The table lists the ionisation energy, energy above the bulk and band gap of 7 sheets that contain selenium, which we calculate with PBEsol+D3 in SIESTA.

```
crystal,form,ionisation energy (eV),energy above the bulk (J/m²),band gap (eV)
ZnBi2Se4,2 layers,5.3,0.5,0.49
SnSe2,2 layers,6.0,0.4,0.63
Sb2Se3,single layer,5.2,0.7,0.82
InSe,3 layers,5.5,0.4,0.85
In4Se3S,2 layers,5.7,0.4,1.17
In3Se2S,2 layers,5.7,0.4,1.18
Al2SeS,3 layers,5.6,0.3,1.42
```

Where the band gap is larger, the energy above the bulk is usually lower. One exception involves Sb2Se3 and ZnBi2Se4. The band gap of Sb2Se3 is larger (0.82 eV against 0.49 eV), but its energy above the bulk is higher (0.7 J/m² against 0.5 J/m²). The mean band gap reaches 1.26 eV among the 3 crystals that contain sulfur and 0.70 eV among the rest.